Here are 6 films that contain fluorine, each with its minimum direct gap, mean nearest-neighbour distance, surface energy and ionisation energy as calculated using PBEsol in VASP.

| crystal | crystal structure | film | minimum direct gap (eV) | mean nearest-neighbour distance (Å) | surface energy (J/m²) | ionisation energy (eV) |
|---|---|---|---|---|---|---|
| BaSrI2F2(010) | P2_1/m | 6.8 Å | 4.1 | 2.66 | 0.3 | 5.6 |
| KF(001) | rock salt | 5.3 Å | 5.2 | 2.60 | 0.2 | 6.0 |
| LiAgF2(11-20) | P6_3/mmc | 4.4 Å | 1.9 | 1.98 | 0.6 | 6.1 |
| Li2PtF6(001) | P4_2/mnm | 9.2 Å | 2.4 | 1.93 | 0.3 | 6.9 |
| MgF2(001) | rutile | 4.6 Å | 5.7 | 1.89 | 1.1 | 7.5 |
| LiF(001) | rock salt | 4.0 Å | 7.0 | 1.98 | 0.3 | 7.7 |

No crystal in the table has a mean nearest-neighbour distance above that of BaSrI2F2(010), which comes to 2.66 Å, and none falls below that of MgF2(001), at 1.89 Å. As a loose trend, the mean nearest-neighbour distance is smaller in those crystals whose ionisation energy is higher. The trend is not without exceptions. The ionisation energy of LiF(001) is higher than that of Li2PtF6(001), 7.7 eV compared with 6.9 eV, but the mean nearest-neighbour distance of LiF(001) is larger: 1.98 Å against 1.93 Å.